# Results for aluminium vacancies: outward shift of the neighbours, maximum shift of a host atom and defect formation energy

Below are the outward shift of the neighbours, maximum shift of a host atom and defect formation energy of 9 aluminium vacancies, all calculated with PBE+D3(BJ) in VASP 6.6.1.

\begin{tabular}{lrrrrr}
\hline
crystal & crystal structure & defect & mean outward shift of neighbours (Å) & max. shift of a host atom (Å) & defect formation energy (eV) \\
\hline
Al4Te2SeS & P3m1 & Al vacancy (site 1 of 4), cell of 31 atoms & -0.6 & 1.0 & 1.41 \\
AlSbSe3 & P3m1 & Al vacancy, cell of 34 atoms & 0.0 & 0.2 & 1.92 \\
Al2SeS & P-6m2 & Al vacancy (next to 1 Al and 3 Se), cell of 31 atoms & -0.7 & 1.2 & 2.49 \\
Al4Se3S & P3m1 & Al vacancy (site 1 of 4), cell of 31 atoms & -0.7 & 1.2 & 2.74 \\
Al4TeSeS2 & P3m1 & Al vacancy (site 2 of 4), cell of 31 atoms & 0.0 & 0.5 & 2.92 \\
Al4SeS3 & P3m1 & Al vacancy (site 3 of 4), cell of 31 atoms & -0.6 & 1.3 & 2.97 \\
AlAs & zinc blende & Al vacancy, cell of 31 atoms & -0.2 & 0.2 & 3.29 \\
AlPd4RuI2 & I4/mmm & Al vacancy, cell of 31 atoms & -0.1 & 0.1 & 4.48 \\
Al2GaB3N6 & Cm & Al vacancy (4-fold site), cell of 35 atoms & 0.2 & 0.2 & 5.61 \\
\hline
\end{tabular}

Crystals with a larger maximum shift of a host atom mostly have a smaller outward shift of the neighbours, though not in every case. The Al vacancy in Al4TeSeS2 doesn't follow this. Its maximum shift of a host atom is larger than that of the Al vacancy in AlAs (0.5 Å against 0.2 Å), yet its outward shift of the neighbours, 0.0 Å, is larger than the -0.2 Å of the Al vacancy in AlAs. The same goes for the Al vacancy in Al2GaB3N6 compared with the Al vacancy in AlPd4RuI2. Its maximum shift of a host atom is larger, 0.2 Å versus 0.1 Å, but its outward shift of the neighbours, at 0.2 Å, is larger than the -0.1 Å of the Al vacancy in AlPd4RuI2. Taking the 5 crystals that contain sulfur, the mean outward shift of the neighbours is -0.5 Å, against 0.0 Å for the rest. For the defects, I assumed neutral charge, with energies given for exchange of atoms with the pure elements.